Crystals that contain lead: band gap and effective electron mass

Here we look at 12 crystals that contain lead. Their band gap and effective electron mass were calculated in VASP with rSCAN, and the table below shows the results.

```
crystal       structure  band gap (eV)  electron mass (mₑ)
BaHf2PbO6          Amm2           4.22               0.910
HfSnPb2O6          P4mm           2.85               0.345
CaMgPb2P4           I-4           0.76               0.150
PbCl2          fluorite           3.78               0.466
BaW2PbO8            I-4           4.00               1.159
ZrHfPb2Se6           Cm           1.09               0.573
Zr2SnPb3O9         Amm2           3.23               0.388
BaCa2PbBiSbS       I4mm           0.60               0.318
TaPb2BiO6          Amm2           1.87               0.547
MgPbP2            I-42d           0.74               0.097
Ca2Pb2BiSbS        I4mm           0.86               0.258
ZrSnPb2O6          P4mm           2.77               0.354
```

As for the effective electron mass, the two ends of the range are marked by BaW2PbO8 with 1.159 mₑ and by MgPbP2 with 0.097 mₑ. There is a general tendency in the table for the effective electron mass to increase as the band gap increases. Contrary to this tendency, HfSnPb2O6 has a larger band gap than ZrHfPb2Se6 (2.85 eV against 1.09 eV), while its effective electron mass is smaller (0.345 mₑ against 0.573 mₑ). Averaged over the 3 crystals that contain barium, the effective electron mass comes to 0.796 mₑ, compared with 0.353 mₑ for the rest of the table.

These results do not establish that every crystal listed can be made, and some of them exist only on paper.